# Computed distance to the site's neighbours and change in volume per atom of point defects in crystals that contain silicon

The following distance to the site's neighbours and change in volume per atom values were obtained from MACE 0.3.16 calculations with MACE-MPA-0. The set comprised 9 point defects in crystals that contain silicon.

```
crystal	crystal structure	defect	mean distance to neighbours (Å)	change in volume (%)
TiSi	Cmmm	25% Ge, +1.2% biaxial strain in the (100) plane	2.756	2.398
WSi2	P6_222	2.78% Sn	2.702	1.043
PtSi	Pnma	12.5% Zn	2.655	-0.133
Ni3Si	Cu3Au type	Mn-doped, cell of 32 atoms	2.505	0.757
Si5Ge2C	I-4	As-doped, cell of 32 atoms	2.448	0.370
Si	I-43m	4.35% P	2.362	-1.595
SiC	wurtzite	12.5% Sb, −0.75% biaxial strain in the (0001) plane	2.057	3.328
TiSi2O6	C222	Nb-doped, cell of 36 atoms	1.870	1.304
SiGeO4	I-4	Ga-doped, +2.25% biaxial strain in the (001) plane, cell of 24 atoms	1.838	0.902
```

The largest change in volume per atom in the table belonged to SiC with 12.5% Sb, at 3.328 %, and the smallest to Si with 4.35% P, at -1.595 %. No clear relation between the change in volume per atom and the distance to the site's neighbours was found in this table.